The table lists the density, mean nearest-neighbour distance and density of states near the Fermi level of 14 crystals that contain silicon. The values were calculated with HSE12s in the unnamed plane-wave code.

```
crystal      structure  density (g/cm³)  mean nearest-neighbour distance (Å)  DOS within 0.2 eV of the Fermi level (states/eV per atom)
Ta3WSi2           Fmm2             14.0                                2.571                                                      0.526
WSi2            I4/mmm             10.0                                2.576                                                      0.052
NbW2Si6           C222              8.6                                2.536                                                      0.199
V3WSi2            Fmm2              8.2                                2.464                                                      0.413
Zr3WSi2           Fmm2              8.1                                2.678                                                      0.514
TiWSi4            F222              7.0                                2.486                                                      0.194
TiTaSi4           F222              6.7                                2.526                                                      0.210
MoSi2           I4/mmm              6.4                                2.562                                                      0.050
NbMo2Si6          C222              6.2                                2.530                                                      0.226
LaZnSi        P6_3/mmc              5.7                                2.725                                                      0.574
TiMoSi4           F222              5.3                                2.487                                                      0.204
Zn2Si     antifluorite              5.1                                2.567                                                      0.167
TiNbSi4           F222              5.0                                2.528                                                      0.209
BaZnSi        P6_3/mmc              4.7                                2.872                                                      0.145
```

The density ranges from 4.7 g/cm³ for BaZnSi to 14.0 g/cm³ for Ta3WSi2. Knowing the density of a crystal in this table says little about its density of states near the Fermi level. Averaged over the 6 crystals that contain tungsten, the density is 9.3 g/cm³. Averaged over the others, it is 5.6 g/cm³.